For 16 crystals that contain rhenium, the table gives the formation energy, volume per atom and density as calculated in UPET 0.3.1 at the PET-OMat-S level. No calculation is needed for the mean atomic mass, since the formula determines it.

```json
[
  {"crystal": "YIr2ReSi2", "structure": "Cmmm", "formation energy (eV/atom)": -0.66, "volume per atom (Å³)": 16.605, "density (g/cm³)": 11.9, "mean atomic mass (u)": 119.3},
  {"crystal": "TaReMoP3", "structure": "Amm2", "formation energy (eV/atom)": -0.59, "volume per atom (Å³)": 14.848, "density (g/cm³)": 10.4, "mean atomic mass (u)": 92.7},
  {"crystal": "ZrRe2", "structure": "P6_3/mmc", "formation energy (eV/atom)": -0.38, "volume per atom (Å³)": 17.607, "density (g/cm³)": 14.6, "mean atomic mass (u)": 154.5},
  {"crystal": "ScRe2SiC", "structure": "Cmcm", "formation energy (eV/atom)": -0.35, "volume per atom (Å³)": 15.081, "density (g/cm³)": 10.1, "mean atomic mass (u)": 91.5},
  {"crystal": "V3Re", "structure": "P4/mmm", "formation energy (eV/atom)": -0.26, "volume per atom (Å³)": 13.697, "density (g/cm³)": 10.3, "mean atomic mass (u)": 84.8},
  {"crystal": "Re2Si", "structure": "I4/mmm", "formation energy (eV/atom)": -0.22, "volume per atom (Å³)": 13.786, "density (g/cm³)": 16.1, "mean atomic mass (u)": 133.5},
  {"crystal": "Mn2ReSi", "structure": "Heusler", "formation energy (eV/atom)": -0.17, "volume per atom (Å³)": 11.915, "density (g/cm³)": 11.3, "mean atomic mass (u)": 81.0},
  {"crystal": "AlFe2Re", "structure": "Heusler", "formation energy (eV/atom)": -0.11, "volume per atom (Å³)": 12.357, "density (g/cm³)": 10.9, "mean atomic mass (u)": 81.2},
  {"crystal": "IrRe3", "structure": "I4/mmm", "formation energy (eV/atom)": -0.08, "volume per atom (Å³)": 14.872, "density (g/cm³)": 21.0, "mean atomic mass (u)": 187.7},
  {"crystal": "Mg2ReB6", "structure": "P6/mmm", "formation energy (eV/atom)": -0.08, "volume per atom (Å³)": 9.188, "density (g/cm³)": 6.0, "mean atomic mass (u)": 33.3},
  {"crystal": "Re2SiGe", "structure": "P2_1", "formation energy (eV/atom)": -0.06, "volume per atom (Å³)": 14.505, "density (g/cm³)": 13.5, "mean atomic mass (u)": 118.3},
  {"crystal": "Mn3In2Re3C2", "structure": "P-4m2", "formation energy (eV/atom)": 0.18, "volume per atom (Å³)": 13.523, "density (g/cm³)": 12.0, "mean atomic mass (u)": 97.7},
  {"crystal": "Al2Re", "structure": "P6_3/mmc", "formation energy (eV/atom)": 0.18, "volume per atom (Å³)": 16.561, "density (g/cm³)": 8.0, "mean atomic mass (u)": 80.1},
  {"crystal": "LuRe6Sn6", "structure": "P6/mmm", "formation energy (eV/atom)": 0.25, "volume per atom (Å³)": 19.071, "density (g/cm³)": 13.4, "mean atomic mass (u)": 154.2},
  {"crystal": "Ga2Re", "structure": "P6_3/mmc", "formation energy (eV/atom)": 0.30, "volume per atom (Å³)": 16.527, "density (g/cm³)": 10.9, "mean atomic mass (u)": 108.6},
  {"crystal": "AgRe", "structure": "Cmmm", "formation energy (eV/atom)": 0.69, "volume per atom (Å³)": 16.208, "density (g/cm³)": 15.1, "mean atomic mass (u)": 147.0}
]
```

Crystals with a higher mean atomic mass mostly have a higher density as well. TaReMoP3 and Mn2ReSi go against this tendency. TaReMoP3 has the higher mean atomic mass (92.7 u against 81.0 u), yet its density is lower: 10.4 g/cm³ against 11.3 g/cm³. The lower density of TaReMoP3 compared with Mn2ReSi comes from its larger volume per atom, 14.848 Å³ against 11.915 Å³. This outweighs the heavier atoms of TaReMoP3. Also compare ZrRe2 with Re2Si. Although the mean atomic mass of ZrRe2 is higher (154.5 u versus 133.5 u), its density is lower (14.6 g/cm³ versus 16.1 g/cm³). ZrRe2 is less dense than Re2Si even though its atoms are heavier. The reason is the room its atoms take up, with a volume per atom of 17.607 Å³ against 13.786 Å³. Of all entries, IrRe3 has the highest density (21.0 g/cm³) and Mg2ReB6 the lowest density (6.0 g/cm³).